**Survey of change in volume per atom, distance to the site's neighbours and substitution energy across point defects in crystals that contain bismuth**

Calculations with PBE+D3(BJ) in CP2K provided the change in volume per atom, distance to the site's neighbours and substitution energy of 6 point defects in crystals that contain bismuth, which are presented in the following table.

```
crystal,crystal structure,defect,change in volume (%),mean distance to neighbours (Å),substitution energy (eV)
K3BiO3,P2_13,"Cd-doped, cell of 28 atoms",-1.492,2.112,2.62
Ga4BiSb3,P-4m2,"Zn-doped, cell of 32 atoms",-0.406,2.682,0.29
BiSb3Te5S,R3m,"Se-doped, cell of 40 atoms",-0.679,2.850,-0.15
Bi5Sb3,R3m,"As-doped, cell of 32 atoms",-0.832,2.850,0.12
In2BiSbTe6,Cm,"Cd-doped, cell of 30 atoms",-0.875,3.019,0.27
Bi4SeS,P-3m1,"Cl-doped, cell of 36 atoms",1.704,3.021,-0.94
```

- The data suggest an inverse tendency: where the distance to the site's neighbours is larger, the substitution energy is usually lower.
- One departure from the trend concerns Cd-doped In2BiSbTe6 and Se-doped BiSb3Te5S. With 3.019 Å against 2.850 Å, Cd-doped In2BiSbTe6 has the larger distance to the site's neighbours, but its substitution energy (0.27 eV) is higher than that of Se-doped BiSb3Te5S (-0.15 eV).
- The highest substitution energy in the table belongs to Cd-doped K3BiO3, with 2.62 eV. At the other end of the range lies Cl-doped Bi4SeS, with -0.94 eV.

Only neutral defects are considered, and the energies refer to exchange of atoms with the pure elements.